For 6 crystals that contain cobalt, the table gives the mean nearest-neighbour distance, maximum atomic spin moment and density as calculated with PW91 in VASP 6.6.1. The mean atomic mass is not a result of the calculations. It follows directly from the formula.

| crystal | mean nearest-neighbour distance (Å) | max. spin moment of an atom (μB) | density (g/cm³) | mean atomic mass (u) |
|---|---|---|---|---|
| CoPd (CsCl type) | 2.599 | 1.952 | 10.155 | 82.68 |
| Co4N (Pm-3m) | 2.015 | 1.900 | 8.042 | 49.95 |
| CoPt (CsCl type) | 2.612 | 1.920 | 15.375 | 127.01 |
| CoPd (WC type) | 2.636 | 1.917 | 10.238 | 82.68 |
| VCo2Sn (Heusler) | 2.608 | 1.028 | 8.744 | 71.88 |
| VCo2Si (Heusler) | 2.456 | 0.970 | 7.168 | 49.22 |

The maximum atomic spin moment ranges from 0.970 μB for VCo2Si to 1.952 μB for CoPd (CsCl type). In most cases, a crystal with a higher mean atomic mass also has a larger maximum atomic spin moment.

CoPt goes against this tendency. Its mean atomic mass is higher than that of CoPd (CsCl type) (127.01 u against 82.68 u), yet its maximum atomic spin moment, 1.920 μB, is smaller than the 1.952 μB of CoPd (CsCl type). Take Co4N (mean atomic mass 49.95 u, maximum atomic spin moment 1.900 μB) and VCo2Si (mean atomic mass 49.22 u, maximum atomic spin moment 0.970 μB): nearly the same mean atomic mass, but clearly different maximum atomic spin moment.